**Point defects in crystals that contain hafnium, change in volume per atom and distance to the site's neighbours from calculation**

For 9 point defects in crystals that contain hafnium, change in volume per atom and distance to the site's neighbours were computed at the PET-OMat-S+D3(BJ) level using UPET 0.3.1 and are summarized in the table.

```
crystal,crystal structure,defect,change in volume (%),mean distance to neighbours (Å)
Li8HfO6,R-3,8.33% N,1.3,2.04
ZrHf3O8,I-42m,"Y-doped, cell of 48 atoms",1.5,2.23
ZrHfBr8,P2,"Se-doped, cell of 40 atoms",-0.2,2.44
Hf5Se4S6,P3m1,"Zr-doped, cell of 45 atoms",0.1,2.57
HfSnS4,P-3m1,25% Sb,1.3,2.60
HfSe2,CdI2 type,"Zr-doped, cell of 27 atoms",0.1,2.69
Hf2TiS6,C2/m,"Bi-doped, cell of 36 atoms",3.5,2.73
SrHfSb2Te2,P4mm,"Sn-doped, cell of 24 atoms",-0.1,3.01
ZrHf4Se10,P-3m1,10% Sb,0.3,3.02
```

Change in volume per atom and distance to the site's neighbours show no systematic correlation here. The largest distance to the site's neighbours is found for ZrHf4Se10 with 10% Sb, the smallest distance to the site's neighbours for Li8HfO6 with 8.33% N.